This table holds the density, formation energy and volume per atom that I calculated for 11 crystals of space group P4/mmm that contain cobalt. The calculations were done with MACE-MPA-0 in MACE. I derived the mean atomic mass from each formula. It is not a calculated result.

| crystal | density (g/cm³) | formation energy (eV/atom) | volume per atom (Å³) | mean atomic mass (u) |
|---|---|---|---|---|
| Al4CoCu | 4.118 | -0.238 | 15.5 | 38 |
| FeCo2Pt | 12.123 | -0.099 | 12.6 | 92 |
| NbCo2Ir | 12.653 | -0.304 | 13.2 | 101 |
| CoRh | 10.559 | 0.051 | 12.7 | 81 |
| MnCo6Pt | 10.616 | 0.000 | 11.8 | 75 |
| HfGa5Co | 8.681 | -0.379 | 16.0 | 84 |
| Al2CoMo | 6.525 | -0.340 | 13.3 | 52 |
| FeCoNi2 | 8.593 | -0.053 | 11.2 | 58 |
| Al4CoPtRu2 | 8.778 | -0.766 | 13.3 | 71 |
| Al2Co6C | 7.211 | -0.234 | 10.7 | 47 |
| Co4Ni5Mo3 | 9.611 | 0.026 | 11.8 | 68 |

Crystals with a larger volume per atom mostly have a lower formation energy. This does not hold for CoRh and Al2Co6C. Although CoRh has the larger volume per atom (12.7 Å³ against 10.7 Å³), its formation energy of 0.051 eV/atom is higher than that of Al2Co6C, -0.234 eV/atom. The volume per atom hardly separates NbCo2Ir from Al4CoPtRu2 (13.2 Å³ against 13.3 Å³). The formation energy, however, does: -0.304 eV/atom for NbCo2Ir, -0.766 eV/atom for Al4CoPtRu2.